# Data on maximum shift of a host atom, defect formation energy and outward shift of the neighbours for point defects in crystals that contain rubidium

Using Quantum ESPRESSO at the PBEsol level, we calculated the maximum shift of a host atom, defect formation energy and outward shift of the neighbours of 11 point defects in crystals that contain rubidium. The table summarizes the results.

```
crystal     crystal structure                                              defect  max. shift of a host atom (Å)  defect formation energy (eV)  mean outward shift of neighbours (Å)
CsRbH2                   R-3m                 Rb-on-Cs antisite, cell of 28 atoms                          0.087                          0.04                                  -0.1
Rb4GeS4                 P-43m                        Ge vacancy, cell of 35 atoms                          0.765                          5.75                                   0.8
RbNbO3                   Amm2          O vacancy (next to 1 Nb), cell of 29 atoms                          0.385                          5.07                                   0.4
Rb2Zr3OF12               R-3m          Rb vacancy (site 3 of 3), cell of 35 atoms                          0.517                          6.83                                   0.1
Rb4TiSe4                P-43m                        Ti vacancy, cell of 35 atoms                          0.711                          7.17                                   0.7
RbCdF3       cubic perovskite                        Rb vacancy, cell of 39 atoms                          0.161                          5.32                                   0.2
RbMgF3               P6_3/mmc           F vacancy (site 2 of 2), cell of 29 atoms                          0.070                          6.81                                   0.1
RbIn6Au4                P-6m2  Au-on-In antisite (11-fold site), cell of 33 atoms                          0.120                          0.34                                   0.0
Rb2MnTe2                 Ibam                        Mn vacancy, cell of 29 atoms                          0.406                          0.80                                   0.2
RbBr                rock salt                        Rb vacancy, cell of 31 atoms                          0.113                          1.14                                   0.1
RbTiPBr2                P-6m2                  Ti-on-P antisite, cell of 35 atoms                          0.224                          2.71                                   0.0
```

Crystals with a larger maximum shift of a host atom tend to have a larger outward shift of the neighbours as well. The trend does not hold for the Rb vacancy in Rb2Zr3OF12 and the Rb vacancy in RbCdF3. Although the maximum shift of a host atom of the Rb vacancy in Rb2Zr3OF12 is larger (0.517 Å versus 0.161 Å), its outward shift of the neighbours, 0.1 Å, is smaller than that of the Rb vacancy in RbCdF3, 0.2 Å. All defects are neutral, and their energies refer to atoms exchanged with the pure elements.